**Films with (100) faces: band gap and electron affinity**

Calculations with PBE in GPAW gave the band gap and electron affinity of the 17 films with (100) faces listed here.

```
crystal	crystal structure	film	band gap (eV)	electron affinity (eV)
NaZnSb(100)	–	9 Å, Zn at the surface	0.17	3.292
Si2Sn(100)	C2/m	12.3 Å, H-capped	0.59	3.860
AlPO4(100)	I-4	5.1 Å	5.66	2.726
MgCd4Te5(100)	Imm2	4.7 Å	2.09	3.439
ZnCd2Se3(100)	I-4m2	4.3 Å	1.92	3.775
Cd2SnF6(100)	I4/mmm	7.9 Å	1.34	4.275
Ga2AsP(100)	–	8 Å, As at the surface	1.64	3.652
Si4GeSn(100)	Imm2	6.0 Å, H-capped	1.12	3.465
Al4InSb5(100)	Imm2	8.9 Å	0.85	3.987
In4SeS5(100)	C2	19.5 Å	0.45	5.518
SiO2(100)	I4_1/amd	5.3 Å	3.94	2.947
BiSbSe3(100)	Pnma	17.4 Å	0.94	4.380
VPO4(100)	I-4	10.5 Å	0.54	6.111
Pb5SeS4(100)	C2/m	6.2 Å	0.71	3.975
In2SbAs(100)	Pmn2_1	9.1 Å	0.74	4.005
MgF2(100)	rutile	4.7 Å	6.40	3.019
Mg2HF3(100)	–	9 Å, H at the surface	4.44	2.090
```

Of the crystals listed, VPO4(100) had the largest electron affinity, 6.111 eV, and Mg2HF3(100) had the smallest electron affinity, 2.090 eV. The table showed a tendency for crystals of larger band gap to have a smaller electron affinity. Compared with NaZnSb(100), Cd2SnF6(100) had a larger band gap, 1.34 eV against 0.17 eV, but a larger electron affinity, 4.275 eV against 3.292 eV, contrary to the tendency. For the 3 crystals that contain magnesium, the mean electron affinity came to 2.849 eV. The remaining crystals averaged 3.998 eV.